We calculated the Poisson's ratio and bulk modulus of 10 crystals of space group P4mm that contain copper with MACE-MPA-0, using MACE. The results are listed below.

| crystal | Poisson's ratio | bulk modulus (GPa) |
|---|---|---|
| CoCuPtMo9 | 0.408 | 237.77 |
| AlCoCu2 | 0.346 | 152.41 |
| Cu2AgPt | 0.351 | 134.65 |
| NiCu2Ag | 0.338 | 124.89 |
| Co2CuAg | 0.334 | 122.72 |
| AlNiCuAg | 0.343 | 113.91 |
| Ti2CuAg | 0.341 | 108.62 |
| TiCdNiCu | 0.328 | 102.82 |
| MnAlCdCu | 0.308 | 98.74 |
| CeCu2BiSe2O2 | 0.325 | 64.94 |

The Poisson's ratio ranges from 0.308 for MnAlCdCu to 0.408 for CoCuPtMo9. There is a tendency for the Poisson's ratio to be higher when the bulk modulus is higher. NiCu2Ag and AlNiCuAg run counter to this tendency. The bulk modulus of NiCu2Ag (124.89 GPa) exceeds that of AlNiCuAg (113.91 GPa), whereas the Poisson's ratio of NiCu2Ag (0.338) is lower than that of AlNiCuAg (0.343). Also compare Co2CuAg with Ti2CuAg. Although the bulk modulus of Co2CuAg is higher (122.72 GPa versus 108.62 GPa), its Poisson's ratio is lower (0.334 versus 0.341). Averaged over the 3 crystals that contain cobalt, the Poisson's ratio is 0.363. For the rest it is 0.333.